This table covers 15 crystals of space group P6/mmm that contain cobalt. Their formation energy and maximum atomic spin moment were calculated in GPAW 26.7.0 at the PBEsol level. The mean atomic mass is not a calculated result but follows from the formula.

| crystal | mean atomic mass (u) | formation energy (eV/atom) | max. spin moment of an atom (μB) |
|---|---|---|---|
| TiCo6Si6 | 43.84 | −0.65 | 0.207 |
| CoRuSn2 | 99.36 | −0.05 | 0.784 |
| LuCo4B | 70.25 | −0.34 | 1.580 |
| CaCo2Pb9 | 168.56 | 0.14 | 0.567 |
| CoSi2 | 38.37 | 0.24 | 0.350 |
| KMg9Co2 | 31.31 | 0.14 | 0.126 |
| TiAl6Co6 | 43.34 | −0.39 | 0.348 |
| ScCo5 | 56.60 | −0.10 | 1.527 |
| LaCo5 | 72.26 | 0.01 | 1.484 |
| CaCd9Co2 | 97.47 | 0.06 | 1.196 |
| BaLi9Co2 | 26.47 | 0.30 | 1.367 |
| LuCo3Ag2 | 94.58 | 0.12 | 1.520 |
| YCo4B | 55.91 | −0.33 | 1.595 |
| MgGa6Co6 | 61.25 | −0.23 | 0.587 |
| CaLi9Co2 | 18.37 | 0.27 | 1.328 |

In this table, maximum atomic spin moment and mean atomic mass show no clear relation. In this set, the maximum atomic spin moment is largest for YCo4B (1.595 μB) and smallest for KMg9Co2 (0.126 μB).